# Table of maximum atomic spin moment and gap between filled and empty levels for point defects in crystals that contain antimony

For 7 point defects in crystals that contain antimony, the maximum atomic spin moment and gap between filled and empty levels were calculated with PBEsol in VASP and are given in the table. All structures had been relaxed with PBE before the values were calculated.

\begin{tabular}{lrrrr}
\hline
crystal & crystal structure & defect & max. spin moment of an atom (μB) & gap between filled and empty levels (eV) \\
\hline
Cs2BiSbO4 & C2 & 25\% N & 0.26 & 0.00 \\
NaLiNbSbO6 & R3 & Mo-doped, cell of 40 atoms & 0.61 & 0.00 \\
Ba2BiSbCl2O4 & Amm2 & Cl vacancy (21-fold site), cell of 29 atoms & 0.04 & 0.28 \\
Al4SbP3 & R3m & Al vacancy (site 4 of 4), cell of 31 atoms & 0.22 & 0.00 \\
NaSb3F10 & P6\_3 & Pb-doped, cell of 28 atoms & 0.28 & 0.44 \\
SrSb2O6 & P-31m & Sb vacancy, cell of 26 atoms & 0.58 & 0.26 \\
Sb2Se3 & – & 6.25\% Ge, sheet & 0.16 & 0.09 \\
\hline
\end{tabular}

For these crystals, the maximum atomic spin moment shows no clear dependence on the gap between filled and empty levels.